For 6 crystals of space group R3m that contain bromine, the lattice parameter a, density and minimum direct gap were calculated with PBE+D3(BJ), using GPAW. The results are given in the following table. The mean atomic mass required no calculation of the crystal and was obtained from the formula alone.

```
crystal   a (Å)  density (g/cm³)  minimum direct gap (eV)  mean atomic mass (u)
NaBiAsBr  4.120              5.8                     1.03                  96.7
MoAsBr    3.260              7.0                     0.79                  83.6
LiInPBr   4.024              4.3                     1.33                  58.2
Mg2AsBr   4.365              3.0                     0.18                  50.9
CaMgPBr   4.050              3.1                     2.05                  43.8
Mg2PBr    4.237              2.5                     0.47                  39.9
```

Of the crystals in the table, Mg2AsBr had the largest lattice parameter a, at 4.365 Å, and MoAsBr the smallest, at 3.260 Å. On the whole, the lattice parameter a decreased as the density increased, so that crystals with a higher density mostly had a smaller lattice parameter a. A comparison of NaBiAsBr and LiInPBr gave a contrary result: NaBiAsBr had a higher density (5.8 g/cm³, against 4.3 g/cm³ for LiInPBr), but its lattice parameter a was larger (4.120 Å, against 4.024 Å).